Computed transverse speed of sound and formation energy of crystals of three elements

Listed below are 13 crystals of three elements together with their transverse speed of sound and formation energy. These quantities were computed with PET-MAD-S 1.6+D3(BJ), and the calculations were run in UPET 0.3.1.

```
crystal                transverse speed of sound (km/s)  formation energy (eV/atom)
Sc4AlN5 (I4/mmm)                                  6.437                      -2.089
YAgS2 (P3m1)                                      1.901                      -1.638
ScInN2 (R-3m)                                     4.247                      -1.156
HfPtSi (half-Heusler)                             2.399                      -1.081
LiBiI4 (Imma)                                     1.230                      -1.058
Al5InP6 (C222)                                    3.906                      -0.650
GaCuSe2 (I-42d)                                   2.224                      -0.562
TaRuAs (half-Heusler)                             2.488                      -0.550
NbIrS (Pmn2_1)                                    2.545                      -0.514
Ga5Sb2P3 (R3m)                                    2.844                      -0.324
Ga2In3Sb5 (Cm)                                    2.045                      -0.197
GaInSb2 (P3m1)                                    2.089                      -0.175
B7Sb4P3 (R3m)                                     4.501                       0.097
```

The highest formation energy in the table belongs to B7Sb4P3, with 0.097 eV/atom. The lowest formation energy is that of Sc4AlN5, with -2.089 eV/atom. In the present set, the transverse speed of sound offers no clear indication of the formation energy. Taken as a group, the 4 crystals that contain antimony reach a mean formation energy of -0.150 eV/atom. The mean for the rest of the table is -1.033 eV/atom.